We calculated the elastic constant C44 and elastic constant C13 of 10 crystals of space group R-3m with PET-OMat-S in UPET, and the results are listed below.

| crystal | C44 (GPa) | C13 (GPa) |
|---|---|---|
| AlGaAg | 8 | 47 |
| Li4SeS | 27 | 19 |
| Al2Ni5Pt | 29 | 119 |
| Pb5Se4S | 37 | 36 |
| As | 43 | 31 |
| CoPd2RuSi8 | 46 | 118 |
| CdFe2Co4Si | 72 | 118 |
| NbCrN2 | 135 | 200 |
| ZrHf4N5 | 167 | 178 |
| HfW4C5 | 200 | 243 |

On the whole, crystals with a higher elastic constant C44 also have a higher elastic constant C13, though not every pair follows this. Not every crystal fits, though. As has a higher elastic constant C44 than AlGaAg (43 GPa against 8 GPa), yet a lower elastic constant C13 (31 GPa against 47 GPa). The elastic constant C44 ranges from 8 GPa for AlGaAg up to 200 GPa for HfW4C5.